**Calculated values of mean nearest-neighbour distance, band gap and density for crystals that contain zirconium**

I computed the mean nearest-neighbour distance, band gap and density of 16 crystals that contain zirconium at the vdW-DF-C09 level with SIESTA, and the table below summarizes the values. Note on the mean atomic mass: it follows from the formula and does not depend on the calculations.

| crystal | structure | mean nearest-neighbour distance (Å) | band gap (eV) | density (g/cm³) | mean atomic mass (u) |
|---|---|---|---|---|---|
| ZrHf2SnTe8 | P2/m | 2.89 | 0.00 | 7.22 | 132 |
| ZrMoTe8 | P422 | 2.88 | 0.00 | 6.78 | 121 |
| ZrHf2SnSe8 | P2/m | 2.69 | 0.00 | 6.64 | 100 |
| ZrHf2Se3S3 | Cm | 2.58 | 0.43 | 6.25 | 87 |
| ZrCo2Sn | Heusler | 2.69 | 0.00 | 9.04 | 82 |
| ZrTiSe4 | P2/m | 2.59 | 0.00 | 5.50 | 76 |
| ZrTiSeS3 | P3m1 | 2.51 | 0.00 | 4.23 | 52 |
| ZrS2 | R-3m | 2.56 | 0.49 | 3.91 | 52 |
| Ba2ZrTiO6 | Amm2 | 2.13 | 2.66 | 6.08 | 51 |
| ZrCl3 | P-31m | 2.53 | 0.00 | 3.50 | 49 |
| ZrTiSi2 | Pmn2_1 | 2.54 | 0.00 | 5.03 | 49 |
| SrZrO3 | P4/mbm | 2.19 | 3.18 | 5.43 | 45 |
| SrZrO3 | Pnma | 2.18 | 3.67 | 5.46 | 45 |
| ZrO2 | P2_1/c | 2.09 | 3.63 | 5.88 | 41 |
| ZrO2 | fluorite | 2.20 | 3.28 | 6.25 | 41 |
| ZrGeO4 | I-4m2 | 1.96 | 2.65 | 4.94 | 38 |

I obtain the largest mean nearest-neighbour distance for ZrHf2SnTe8, with 2.89 Å, and the smallest for ZrGeO4, with 1.96 Å. In general, the mean nearest-neighbour distance is larger where the mean atomic mass is higher, though not in every case. For Ba2ZrTiO6 and ZrO2 (fluorite), the trend is reversed: Ba2ZrTiO6 has the higher mean atomic mass of the two (51 u and 41 u), but the mean nearest-neighbour distance of Ba2ZrTiO6 (2.13 Å) is smaller than that of ZrO2 (fluorite) (2.20 Å). The comparison of ZrTiSeS3 with ZrTiSi2 gives another exception. The mean atomic mass of ZrTiSeS3, 52 u, is higher than the 49 u of ZrTiSi2, whereas the mean nearest-neighbour distance of ZrTiSeS3, 2.51 Å, is smaller than the 2.54 Å of ZrTiSi2.